This table gives calculated values of the mean nearest-neighbour distance and band gap for 7 crystals that contain cadmium, obtained with r2SCAN+rVV10 in VASP. The mean atomic mass is obtained from the formula alone and is not an outcome of the calculations.

\begin{tabular}{lrrrr}
\hline
crystal & structure & mean nearest-neighbour distance (Å) & band gap (eV) & mean atomic mass (u) \\
\hline
KCdCl3 & cubic perovskite & 2.80 & 2.56 & 51.6 \\
RbCdCl3 & cubic perovskite & 2.81 & 2.53 & 60.8 \\
CsCdCl3 & cubic perovskite & 2.83 & 2.48 & 70.3 \\
TlCdCl3 & cubic perovskite & 2.79 & 2.58 & 84.6 \\
Cd3Pd & Cu3Au type & 2.96 & 0.00 & 110.9 \\
CdHg4Te5 & I-4m2 & 2.83 & 0.00 & 155.3 \\
CdPt3 & Cu3Au type & 2.83 & 0.00 & 174.4 \\
\hline
\end{tabular}

There is a general tendency for the band gap to be smaller where the mean nearest-neighbour distance is larger.